**Results for crystals that contain antimony: formation energy, bulk modulus and density**

This table collects calculated formation energy, bulk modulus and density for 8 crystals that contain antimony. The calculations used PET-OMAD-S and were carried out in UPET 0.3.1.

| crystal | structure | formation energy (eV/atom) | bulk modulus (GPa) | density (g/cm³) |
|---|---|---|---|---|
| PdPtSbAs | P3m1 | −0.334 | 127.3 | 10.908 |
| Hf2Be2AlSb | P-6m2 | −0.221 | 111.8 | 8.991 |
| Ga3InBiSb2P | Cm | −0.073 | 49.3 | 5.923 |
| AlIn3Sb3As | Pmm2 | −0.105 | 45.4 | 5.344 |
| In2SbP | P3m1 | −0.083 | 50.0 | 5.336 |
| Al2Ga2Sb3P | Amm2 | −0.158 | 55.8 | 4.622 |
| Al5Sb4As | Cm | −0.169 | 54.0 | 4.157 |
| Al5Sb4P | R3m | −0.161 | 54.9 | 3.982 |

As a rule, the formation energy falls as the bulk modulus rises, although individual crystals deviate. The tendency does not hold for Al2Ga2Sb3P and Al5Sb4As. Although Al2Ga2Sb3P has a higher bulk modulus (55.8 GPa against 54.0 GPa), its formation energy is higher (−0.158 eV/atom against −0.169 eV/atom). The 3 crystals that contain indium have a mean bulk modulus of 48.2 GPa, against 80.8 GPa for the others. At 127.3 GPa, the bulk modulus of PdPtSbAs is the highest in the set. The bulk modulus of AlIn3Sb3As, 45.4 GPa, is the lowest.